# Calculated defect formation energy, density of states near the Fermi level, outward shift of the neighbours and maximum shift of a host atom of point defects in crystals that contain germanium

The table below lists the defect formation energy, density of states near the Fermi level, outward shift of the neighbours and maximum shift of a host atom of 15 point defects in crystals that contain germanium. All values were calculated with r2SCAN in the unnamed code.

| crystal | crystal structure | defect | defect formation energy (eV) | DOS within 0.4 eV of the Fermi level (states/eV per atom) | mean outward shift of neighbours (Å) | max. shift of a host atom (Å) |
|---|---|---|---|---|---|---|
| Si6GeC5 | Pmm2 | C vacancy (site 3 of 3), cell of 47 atoms | 4.068 | 0.061 | -0.07 | 0.38 |
| GeSn | zinc blende | Sn vacancy, cell of 31 atoms | 3.100 | 0.261 | -0.40 | 0.40 |
| Sc5Ta5Ge6 | Pm | Sc vacancy (site 4 of 4), cell of 31 atoms | 2.735 | 0.543 | -0.01 | 0.24 |
| Ge3Sn | Fmm2 | Sn vacancy, cell of 31 atoms | 2.592 | 0.211 | -0.25 | 0.47 |
| Pd5GeSn | P4/mmm | Sn-on-Pd antisite (12-fold site), cell of 28 atoms | 1.740 | 0.316 | 0.03 | 0.17 |
| Ti3TaSi3Ge | Pmm2 | Si-on-Ti antisite (site 3 of 3), cell of 32 atoms | 1.660 | 0.495 | 0.04 | 0.38 |
| Si5Ge3Sn6 | Cm | Sn vacancy (site 6 of 6), cell of 27 atoms | 1.291 | 0.233 | -0.67 | 2.50 |
| Ge7Pb | Pmm2 | Pb-on-Ge antisite (site 4 of 5), cell of 32 atoms | 0.773 | 0.073 | 0.18 | 0.19 |
| SrNi2Ge | P6_3/mmc | Ni vacancy, cell of 31 atoms | 0.539 | 0.572 | 0.00 | 0.16 |
| Ge2Sn3 | R-3m | Ge-on-Sn antisite (next to 3 Ge and 1 Sn), cell of 30 atoms | 0.152 | 0.062 | -0.13 | 0.16 |
| Si2GeSn | P3m1 | Sn-on-Ge antisite, cell of 36 atoms | 0.117 | 0.043 | 0.13 | 0.14 |
| Si2GeSnC2 | P3m1 | Si-on-Ge antisite (site 2 of 2), cell of 36 atoms | -0.247 | 0.087 | -0.03 | 0.03 |
| Si2Ge3Sn | P3m1 | Ge-on-Sn antisite, cell of 24 atoms | -0.301 | 0.041 | -0.12 | 0.14 |
| WSiGe | C2/m | Si-on-Ge antisite, cell of 36 atoms | -0.608 | 0.152 | -0.02 | 0.03 |
| TiVGe4 | F222 | Ti-on-V antisite, cell of 36 atoms | -0.956 | 0.403 | 0.02 | 0.03 |

The defect formation energy and the maximum shift of a host atom move mostly in the same direction: a higher defect formation energy usually goes with a larger maximum shift of a host atom. The tendency does not hold for the Sc vacancy in Sc5Ta5Ge6 compared with the Sn vacancy in Si5Ge3Sn6. With 2.735 eV its defect formation energy is higher than the 1.291 eV of the Sn vacancy in Si5Ge3Sn6, while its maximum shift of a host atom of 0.24 Å is smaller than 2.50 Å.